Calculated maximum shift of a host atom, defect formation energy and outward shift of the neighbours of aluminium vacancies in crystals that contain oxygen

We consider 8 aluminium vacancies in crystals that contain oxygen. For each of them, maximum shift of a host atom, defect formation energy and outward shift of the neighbours were calculated with MACE-MPA-0, using MACE.

| crystal | crystal structure | defect | max. shift of a host atom (Å) | defect formation energy (eV) | mean outward shift of neighbours (Å) |
|---|---|---|---|---|---|
| Al4Bi2O9 | Pbam | Al vacancy (6-fold site), cell of 29 atoms | 0.75 | 11.3 | 0.3 |
| AlInO3 | P6_3/mmc | Al vacancy, cell of 29 atoms | 0.32 | 11.2 | 0.3 |
| NaAlO2 | R-3m | Al vacancy, +1.2% biaxial strain in the (0001) plane, cell of 27 atoms | 0.22 | 11.3 | 0.2 |
| AlGa2InO6 | R3 | Al vacancy, cell of 39 atoms | 0.22 | 11.6 | 0.2 |
| MgAl2O4 | spinel | Al vacancy, cell of 27 atoms | 0.24 | 12.4 | 0.2 |
| Al3InO6 | R3 | Al vacancy (site 1 of 3), cell of 39 atoms | 0.36 | 10.9 | 0.2 |
| Al2O3 | R-3 | Al vacancy (site 3 of 3), cell of 39 atoms | 0.17 | 3.3 | 0.1 |
| Zr4Al2CO | P-3m1 | Al vacancy, cell of 31 atoms | 0.09 | 2.1 | 0.0 |

Look at the column for the maximum shift of a host atom. Its largest entry, 0.75 Å, is that of the Al vacancy in Al4Bi2O9. Its smallest entry, 0.09 Å, is that of the Al vacancy in Zr4Al2CO. The maximum shift of a host atom and the outward shift of the neighbours go roughly hand in hand here. A larger maximum shift of a host atom generally comes with a larger outward shift of the neighbours. An exception to the trend: the Al vacancy in Al3InO6 has a larger maximum shift of a host atom than the Al vacancy in AlInO3 (0.36 Å against 0.32 Å), but a smaller outward shift of the neighbours (0.2 Å against 0.3 Å). We consider neutral defects only. Each energy assumes that atoms are exchanged with the pure elements.